Calculated volume per atom and density of crystals of space group P-3m1

We start with 11 crystals of space group P-3m1. Their volume per atom and density were calculated with MACE-MPA-0 in MACE, and the table shows the results. Unlike the other columns, the mean atomic mass needs no calculation of this kind, since it is fixed by the formula.

| crystal | volume per atom (Å³) | mean atomic mass (u) | density (g/cm³) |
|---|---|---|---|
| ZrSn2Pb3O9 | 14.35 | 72.9 | 8.4 |
| Ba3Ta2PbO9 | 16.47 | 75.0 | 7.6 |
| Mg2HgO3 | 11.32 | 49.5 | 7.3 |
| Al3NiCu2 | 12.66 | 44.5 | 5.8 |
| La2SO2 | 19.91 | 68.4 | 5.7 |
| ScNb | 21.37 | 68.9 | 5.4 |
| BaSrMn2O6 | 13.81 | 43.1 | 5.2 |
| YScMn2O6 | 12.37 | 34.0 | 4.6 |
| SrZn2P2 | 20.96 | 56.1 | 4.4 |
| ZrAl4C4 | 11.97 | 27.5 | 3.8 |
| LiTiS2 | 15.99 | 29.7 | 3.1 |

Of all the crystals in the table, ZrSn2Pb3O9 has the highest density, at 8.4 g/cm³, and LiTiS2 the lowest density, at 3.1 g/cm³. Crystals with a higher density tend to have a higher mean atomic mass as well, although the trend is not strict.

Not every pair follows this pattern. Compare Mg2HgO3 and ScNb: Mg2HgO3 has the higher density, 7.3 g/cm³ to 5.4 g/cm³, and still its mean atomic mass, 49.5 u, is lower than the 68.9 u of ScNb. Even with heavier atoms, ScNb ends up less dense than Mg2HgO3. Its volume per atom is 21.37 Å³, compared with 11.32 Å³ for Mg2HgO3. As density is the ratio of mean atomic mass to volume per atom, the larger volume of ScNb explains the result. Another exception is found with Al3NiCu2 and SrZn2P2. Al3NiCu2 has the higher density of the two (5.8 g/cm³ against 4.4 g/cm³), yet its mean atomic mass is lower than that of SrZn2P2 (44.5 u against 56.1 u). At first sight it may seem odd that SrZn2P2 is less dense than Al3NiCu2 even though its atoms are heavier. The explanation is that they take up more room, 20.96 Å³ per atom against 12.66 Å³, and density is the mean atomic mass divided by the volume per atom.